Crystals of space group P-6m2: degree of spin polarisation near the Fermi level, net spin moment per atom and density of states near the Fermi level

The table gives calculated values of the degree of spin polarisation near the Fermi level, net spin moment per atom and density of states near the Fermi level for 9 crystals of space group P-6m2. The calculations were done in Quantum ESPRESSO with LDA. A separate method, rev-vdW-DF2, was used to relax the crystal structures before these calculations were made. Unlike the other columns, the mean atomic mass was not calculated in the runs but simply worked out from the formula.

```
crystal	degree of spin polarisation (%)	mean atomic mass (u)	net moment per atom (μB)	DOS within 0.2 eV of the Fermi level (states/eV per atom)
VWS4	8	61	0.031	0.51
VMoTe4	13	110	0.118	0.43
NbFeSe4	14	77	0.254	0.73
VReTe2Se2	15	108	0.121	0.73
VTeSe	17	86	0.164	0.97
NbMnSe4	22	77	0.195	0.85
VMnBr2N2	27	49	0.862	0.57
MoSbF	47	79	0.334	0.82
MoBiF	50	108	0.349	0.81
```

There is a general tendency for the net spin moment per atom and the degree of spin polarisation near the Fermi level to rise together, so a larger net spin moment per atom usually comes with a higher degree of spin polarisation near the Fermi level. NbFeSe4 departs from this tendency: its net spin moment per atom is larger than that of VTeSe (0.254 μB against 0.164 μB), yet its degree of spin polarisation near the Fermi level is lower (14 % against 17 %). For the crystals that contain molybdenum, 3 in total, the mean degree of spin polarisation near the Fermi level is 37 %. For the rest it is 17 %. Looking at the degree of spin polarisation near the Fermi level, the two ends of the range are MoBiF with 50 % and VWS4 with 8 %.